Densities for a set of crystals that contain oxygen

For 8 crystals that contain oxygen, densities were calculated with PBE using ABACUS 3.10.1. The results are given below. Mean atomic masses are derived from the formulas, not from the calculations.

| crystal | structure | mean atomic mass (u) | density (g/cm³) |
|---|---|---|---|
| BaO | rock salt | 76.66 | 5.9 |
| Ga2O3 | C2/m | 37.49 | 5.6 |
| CuO | C2/c | 39.77 | 6.1 |
| CoO | rock salt | 37.47 | 6.5 |
| PbO | Pbcm | 111.60 | 8.9 |
| SiO2 | Imma | 20.03 | 1.7 |
| In2O3 | R-3c | 55.53 | 7.0 |
| SiO2 | R32 | 20.03 | 2.0 |

Crystals with a higher density tend to have a higher mean atomic mass as well. Compared with BaO, CoO has a higher density (6.5 g/cm³ against 5.9 g/cm³) but a lower mean atomic mass (37.47 u against 76.66 u), contrary to the tendency. Its heavier atoms would make BaO denser than CoO if both packed equally tightly. They do not: the volume per atom of BaO is 21.6 Å³, that of CoO 9.6 Å³, and this is what makes BaO the less dense crystal.